## Lattice parameter a and formation energy of crystals of space group P-3m1 that contain tellurium

Below are lattice parameter a and formation energy of 11 crystals of space group P-3m1 that contain tellurium. None of the values is measured. They were computed in CP2K 2026.2 with LDA. Mean atomic mass is derived from the formula. It is not an output of the calculations.

```
crystal      a (Å)  mean atomic mass (u)  formation energy (eV/atom)
GeSb4Te7    4.2559                121.07                      −0.112
Ge2Sb2Te5   4.2174                114.09                      −0.094
InGe2BiTe5  4.1980                123.01                      −0.154
InGe2SbTe5  4.1776                113.32                      −0.126
GaInTe2     4.1452                109.94                      −0.303
MnCdTe2     4.1239                105.64                      −0.075
MgMnTe2     4.1141                 83.61                      −0.349
ZrTeSe      3.7886                 99.27                      −1.166
Mo2TeSe3    3.3263                 92.74                      −0.538
MoTeS       3.3175                 85.20                      −0.579
Mo2TeS3     3.2215                 69.28                      −0.818
```

Sorting by lattice parameter a roughly sorts by mean atomic mass too. The crystals with a larger lattice parameter a mostly show a higher mean atomic mass. Not every pair fits. For MgMnTe2, the lattice parameter a is 4.1141 Å, larger than the 3.3263 Å of Mo2TeSe3. Its mean atomic mass of 83.61 u is lower than the 92.74 u of Mo2TeSe3. For lattice parameter a, GeSb4Te7 leads with 4.2559 Å. Mo2TeS3 comes last with 3.2215 Å.